Calculated Young's modulus, elastic constant C13 and minimum optical phonon frequency of crystals that contain magnesium

The table below collects the Young's modulus, elastic constant C13 and minimum optical phonon frequency of 10 crystals that contain magnesium, all of which were calculated with PBEsol in VASP.

```
crystal           Young's modulus (GPa)  C13 (GPa)  min. optical phonon at Γ (cm⁻¹)
KLiMgTe2 (I-4m2)                     21       9.74                               61
CaMg2BiAs (P3m1)                     72      24.68                               82
MgSiSbN (P3m1)                       70      26.96                              107
Mg4GeSn (P4/mmm)                     81      27.59                               84
SrMgTe2 (R-3m)                       58      28.88                               82
CaMgSi (P4/nmm)                      89      31.46                              139
SrMg2AlIn (I4mm)                     33      33.32                               92
Mg6TeS5 (P3m1)                       44      36.27                               28
MgAl (P4/mmm)                        84      39.31                              204
MgGeSe3 (R-3)                        58      39.36                               68
```

The highest Young's modulus in the table is found for CaMgSi, namely 89 GPa, and the lowest for KLiMgTe2, namely 21 GPa. As a rough tendency, rather than a strict rule, the Young's modulus is higher for those crystals whose minimum optical phonon frequency is higher. An exception can be seen in SrMg2AlIn compared with CaMg2BiAs, since SrMg2AlIn has a higher minimum optical phonon frequency (92 cm⁻¹ as opposed to 82 cm⁻¹) but a lower Young's modulus (33 GPa as opposed to 72 GPa). Averaging the Young's modulus separately gives 41 GPa for the 3 crystals that contain tellurium and 70 GPa for the rest of the table.